In this example we consider 9 crystals with the Heusler structure. For each of them the density and lattice parameter a were calculated at the MACE-MPA-0 level using MACE 0.3.16, and the results are collected in the following table.

| crystal | density (g/cm³) | a (Å) |
|---|---|---|
| LiCo2Ge | 7.3 | 5.635 |
| MnNi2Si | 7.2 | 5.706 |
| Ni2SiGe | 7.4 | 5.802 |
| MnAlCu2 | 6.6 | 5.944 |
| MnW2Si | 13.6 | 6.031 |
| CoCu2Sn | 9.1 | 6.067 |
| TiTaCu2 | 10.1 | 6.158 |
| TiAlW2 | 11.8 | 6.292 |
| TiPd2Sn | 9.3 | 6.471 |

When we compare lattice parameter a and density, we find that the two tend to rise together: a larger lattice parameter a mostly goes with a higher density. Not every crystal fits this picture. For TiPd2Sn the lattice parameter a is 6.471 Å, which is larger than the 6.031 Å of MnW2Si, but for MnW2Si the density is 13.6 g/cm³, and that of TiPd2Sn, 9.3 g/cm³, is lower. Of the crystals in the table, 3 contain titanium. Their mean lattice parameter a is 6.307 Å, whereas the remaining crystals have a mean of 5.864 Å.